**Computed band gap and volume per atom across crystals of 5 elements**

Here we collect 11 crystals of 5 elements and their band gap and volume per atom. Every value was calculated with r2SCAN, using VASP.

```
crystal         structure  band gap (eV)  volume per atom (Å³)
Mg3Zn2Cd5Se4S6         P1           1.83                 24.54
TiNbAl2Co2Pt2        Pmmm           0.00                 14.01
Ga6Cu2As3PTe4        Fmm2           0.43                 24.61
Cs2AgAuBr3Cl3        Fmm2           0.61                 32.10
CdCu4HgSi2O8           Pm           0.00                 11.96
Ti2TaNbCu2Ru2        Pmmm           0.00                 14.96
TiNbAl3PtRu4         Amm2           0.00                 14.36
TiTa2WSi4Ge4         C222           0.00                 15.03
AlGa3In2Sb2As4         Cm           0.25                 26.61
CuAgHgGeS4           Ama2           0.00                 21.81
Hg2GeSnAsP3            P1           0.00                 24.63
```

Cs2AgAuBr3Cl3 comes out with the largest volume per atom, at 32.10 Å³, while CdCu4HgSi2O8 has the smallest volume per atom, at 11.96 Å³. On the whole, the volume per atom and the band gap go up together: a larger volume per atom tends to come with a larger band gap.

AlGa3In2Sb2As4 and Mg3Zn2Cd5Se4S6 do not follow this. The volume per atom of AlGa3In2Sb2As4 is larger (26.61 Å³ versus 24.54 Å³), but its band gap of 0.25 eV is smaller than the 1.83 eV of Mg3Zn2Cd5Se4S6. If we split the table, the 4 crystals that contain titanium average 14.59 Å³ in volume per atom, and the remaining ones 23.75 Å³.